What follows is a table of 10 crystals with the zinc-blende structure together with their Poisson's ratio, formation energy and phonon-limited hole mobility at 300 K. The values are not measured but calculated, using PBEsol as implemented in Quantum ESPRESSO 7.5. The mobility also draws on other calculations: HSE06 bands from VASP, and GGA electron–phonon couplings from Quantum ESPRESSO.

| crystal | Poisson's ratio | formation energy (eV/atom) | hole mobility at 300 K (cm²/(V s)) |
|---|---|---|---|
| ZnS | 0.31 | -0.82 | 47.4 |
| CdSe | 0.37 | -0.56 | 49.8 |
| ZnSe | 0.31 | -0.66 | 76.8 |
| AlP | 0.28 | -0.58 | 97.9 |
| InP | 0.29 | -0.21 | 168.1 |
| ZnTe | 0.30 | -0.39 | 168.5 |
| AlAs | 0.27 | -0.44 | 188.2 |
| GaP | 0.25 | -0.41 | 239.3 |
| GaSb | 0.26 | -0.12 | 922.6 |
| BP | 0.14 | -0.44 | 1015.5 |

A tendency can be seen between the two properties, in that a higher phonon-limited hole mobility at 300 K usually comes with a lower Poisson's ratio. A departure from this tendency is seen for ZnTe and AlP. Of the two, ZnTe has the higher phonon-limited hole mobility at 300 K, 168.5 cm²/(V s) compared with 97.9 cm²/(V s), whereas its Poisson's ratio, 0.30, is higher than the 0.28 of AlP. Averaged over the 4 crystals that contain phosphorus, the Poisson's ratio comes to 0.24, compared with 0.30 for the remainder.